## Summary of lattice parameter c and mean nearest-neighbour distance for crystals of space group I4/mmm that contain oxygen

Using SIESTA with PBEsol+D3, we calculated the lattice parameter c and mean nearest-neighbour distance of 8 crystals of space group I4/mmm that contain oxygen. The table summarizes the values. Unlike the other columns, the mean atomic mass comes from the formula alone, not from the calculations.

| crystal | c (Å) | mean atomic mass (u) | mean nearest-neighbour distance (Å) |
|---|---|---|---|
| Na2Li2I2O | 14.041 | 47.1 | 2.28 |
| Ba2Zn3As2O2 | 19.167 | 72.5 | 2.42 |
| Na2HgO2 | 13.267 | 55.7 | 2.12 |
| K2Li2I2O | 13.444 | 51.7 | 2.30 |
| Li2Ag2I2O | 14.256 | 71.3 | 2.29 |
| Ca2ZnCl2O2 | 14.136 | 35.5 | 2.30 |
| Ba2GeO4 | 12.909 | 58.8 | 2.15 |
| Ba4As2O | 17.042 | 102.2 | 2.87 |

The mean nearest-neighbour distance and the lattice parameter c mostly move in the same direction. A crystal with a larger mean nearest-neighbour distance usually also has a larger lattice parameter c. Compare K2Li2I2O and Li2Ag2I2O: the mean nearest-neighbour distance is larger for K2Li2I2O (2.30 Å as opposed to 2.29 Å), yet the lattice parameter c of K2Li2I2O is smaller, at 13.444 Å against 14.256 Å.